**Properties of point defects in crystals that contain silicon: defect formation energy, outward shift of the neighbours and maximum shift of a host atom**

The table below gives the defect formation energy, outward shift of the neighbours and maximum shift of a host atom of 14 point defects in crystals that contain silicon, all calculated with MACE-MPA-0 in MACE.

```
crystal	crystal structure	defect	defect formation energy (eV)	mean outward shift of neighbours (Å)	max. shift of a host atom (Å)
Si2Ge	C2/m	Si vacancy (next to 2 Ge and 2 Si), cell of 35 atoms	2.3	-0.3	0.30
Si2Ge3	R3m	Si vacancy (site 2 of 4), cell of 29 atoms	2.1	-0.3	0.40
SiP	–	P vacancy (site 2 of 3), sheet, cell of 35 atoms	1.1	-0.2	0.57
Si11Ge	Cm	Si vacancy (site 3 of 11), cell of 35 atoms	2.7	-0.2	0.28
V2Si3C5	P3m1	C-on-Si antisite (site 3 of 3), cell of 40 atoms	3.9	-0.2	0.21
GeSiC2	P3m1	C vacancy (next to 1 Ge and 3 Si), −1% biaxial strain in the (0001) plane, cell of 31 atoms	2.9	-0.1	0.09
Ti2IrMoSi4	Pm	Ir-on-Mo antisite, cell of 32 atoms	-0.1	-0.1	0.19
MoSi2	P6_222	Mo vacancy, cell of 26 atoms	1.4	0.0	0.12
ZrSi	Pnma	Si vacancy, cell of 31 atoms	2.4	0.0	0.13
CeCo2Si2	I4/mmm	Co-on-Ce antisite, cell of 25 atoms	3.8	0.0	0.06
Si5GeN8	Pm	Si vacancy (site 5 of 5), cell of 27 atoms	11.5	0.1	0.17
SiGe2SnO8	Pmmm	Ge vacancy (site 2 of 2), cell of 35 atoms	10.4	0.1	0.08
CoNiPtSi3	R3m	Pt-on-Ni antisite, cell of 24 atoms	-0.2	0.1	0.19
Be2SiGeAs4	I-4	Si-on-Be antisite (site 2 of 2), cell of 40 atoms	0.9	0.1	0.13
```

As a rule, though not without exceptions, the crystals whose maximum shift of a host atom is larger have the smaller outward shift of the neighbours. One exception is the Pt-on-Ni antisite in CoNiPtSi3: its maximum shift of a host atom of 0.19 Å is larger than the 0.09 Å of the C vacancy in GeSiC2, but its outward shift of the neighbours, 0.1 Å, is larger than that of the C vacancy in GeSiC2, −0.1 Å. Another exception concerns the Si vacancy in Si5GeN8 and the Co-on-Ce antisite in CeCo2Si2. Of the two, the Si vacancy in Si5GeN8 has the larger maximum shift of a host atom, 0.17 Å as opposed to 0.06 Å, whereas its outward shift of the neighbours is larger: 0.1 Å for the Si vacancy in Si5GeN8 and 0.0 Å for the Co-on-Ce antisite in CeCo2Si2. The maximum shift of a host atom ranges from 0.06 Å for the Co-on-Ce antisite in CeCo2Si2 to 0.57 Å for the P vacancy in SiP.

All defects are taken as neutral, with energies referred to exchange of atoms with the pure elements.